### Formation energy and lattice parameter a across crystals of space group I-42m that contain oxygen

Each row is one of 9 crystals of space group I-42m that contain oxygen. The columns give formation energy and lattice parameter a. Every value was calculated with LDA, using the unnamed plane-wave code.

```
crystal	formation energy (eV/atom)	a (Å)
Cs3TaO8	-1.73	7.24
Cs2RbTaO8	-1.72	7.21
SrCaPb2O6	-1.98	5.72
SrCaSn2O6	-2.56	5.54
BaEuTi2O6	-3.53	5.48
SrZrAl2O6	-3.43	5.13
SrHfAl2O6	-3.42	5.13
SrTiAl2O6	-3.22	5.12
LuYAl2O6	-3.65	5.12
```

Mean lattice parameter a: 5.12 Å for the 4 crystals that contain aluminium, 6.24 Å for all others. Sorting by formation energy roughly sorts by lattice parameter a too. The crystals with a higher formation energy mostly show a larger lattice parameter a. The trend fails for SrTiAl2O6 and BaEuTi2O6. By formation energy, SrTiAl2O6 is ahead: -3.22 eV/atom against -3.53 eV/atom. By lattice parameter a, the result is smaller for SrTiAl2O6: 5.12 Å against 5.48 Å.